## The band gap and formation energy of crystals of space group Cm that contain tellurium

Using PBEsol calculations run in Quantum ESPRESSO, the band gap and formation energy were determined for 15 crystals of space group Cm that contain tellurium. The results are shown below. Of the quantities in the table, the mean atomic mass is the one that follows from the formula rather than from a calculation.

```
crystal       band gap (eV)  mean atomic mass (u)  formation energy (eV/atom)
Ge3PbTe4              0.479                   117                      −0.141
Hg3PbTe2Se2           0.236                   153                      −0.143
Ge4SnTe4Se            0.270                   100                      −0.153
Ge4TeSeS2             0.196                    70                      −0.203
Zn3Sn2Te4Se           0.167                   102                      −0.220
Bi4Te3S3              0.478                   131                      −0.271
Zn4SnTe4Se            0.000                    97                      −0.286
GeSn3Te2Se2           0.000                   105                      −0.289
Cd3HgTe3S             0.000                   119                      −0.324
ZnCd3Te4              0.735                   114                      −0.357
Pt3TeSe4S             0.000                   118                      −0.382
MgZnCd4Te6            0.939                   109                      −0.442
Zn4Te3S               0.610                    85                      −0.445
Zn3HgTeS3             0.000                    78                      −0.494
Ca2Ge2Te3Se3          0.000                    85                      −0.656
```

The formation energy and the band gap do not appear to be related in any consistent way for these crystals. For the 3 crystals that contain cadmium, the band gap averages 0.558 eV. The remaining entries average 0.203 eV.